**Mean nearest-neighbour distance and density of states near the Fermi level of crystals of space group Imm2**

The mean nearest-neighbour distance and density of states near the Fermi level given below were computed for 15 crystals of space group Imm2 at the LDA level, with SIESTA used for all runs.

| crystal | mean nearest-neighbour distance (Å) | DOS within 0.2 eV of the Fermi level (states/eV per atom) |
|---|---|---|
| Hf2SeS | 2.6063 | 0.07 |
| Ge5C | 2.1514 | 0.07 |
| Al3Ga2AsN4 | 1.9678 | 0.12 |
| Zr2SeS | 2.6437 | 0.11 |
| Cu2GeTe3 | 2.5455 | 0.18 |
| GeSn | 2.6076 | 0.10 |
| Si4Ge2PbC3 | 2.0360 | 0.18 |
| Ti2SeS | 2.4858 | 0.19 |
| V2SeS | 2.3995 | 0.83 |
| Cu2GeSe3 | 2.3767 | 0.16 |
| Ga2In3AsN4 | 2.1138 | 0.15 |
| Si4GeSnC4 | 1.9735 | 0.10 |
| Ga3AsN2 | 2.0258 | 0.05 |
| TiMo3N2 | 2.0652 | 0.36 |
| Au2GeTe3 | 2.6688 | 0.26 |

In this set of crystals, mean nearest-neighbour distance and density of states near the Fermi level do not appear to be related in any clear way. The highest density of states near the Fermi level in the table is found for V2SeS (0.83 states/eV per atom), and the lowest density of states near the Fermi level for Ga3AsN2 (0.05 states/eV per atom).